# Values of volume per atom and density in crystals of three elements

Here are 14 crystals of three elements with their volume per atom and density. The values were calculated with vdW-DF-cx, using SIESTA. Unlike the other columns, the mean atomic mass is simply worked out from the formula and is not a computed result.

```
crystal	structure	volume per atom (Å³)	mean atomic mass (u)	density (g/cm³)
AlCuSe2	R3m	22.37	62	4.61
ZrHfCl8	P-1	27.05	55	3.40
AlIn2Sb3	C222_1	33.47	104	5.14
GaAlN2	P3m1	11.13	31	4.65
K2NiF4	I4/mmm	15.27	30	3.31
AgAuSn2	P-3m1	23.18	136	9.71
TiWSi4	Amm2	14.11	57	6.75
ZrSiO4	Cmmm	10.41	31	4.87
In3SbP2	I-4m2	29.11	88	5.02
Ag3SCl	R3	21.26	78	6.11
MgSiN2	Pna2_1	10.90	20	3.06
ZrPtSe4	P2/m	22.57	100	7.38
ScGaN2	P4/mmm	10.68	36	5.54
MnAuSb	half-Heusler	22.01	125	9.40
```

The density is highest for AgAuSn2 (9.71 g/cm³) and lowest for MgSiN2 (3.06 g/cm³). As a rough guide, the crystals whose density is higher are mostly also the ones whose mean atomic mass is higher. Compare TiWSi4 with AlIn2Sb3: the density is 6.75 g/cm³ for TiWSi4 and 5.14 g/cm³ for AlIn2Sb3, so TiWSi4 has the higher density. Even so, its mean atomic mass of 57 u is lower than the 104 u of AlIn2Sb3. You might expect the crystal with heavier atoms to be denser, but AlIn2Sb3 is the less dense one. Its atoms occupy 33.47 Å³ each, compared with 14.11 Å³ in TiWSi4. As density is mean atomic mass divided by volume per atom, the larger volume is what tips the balance.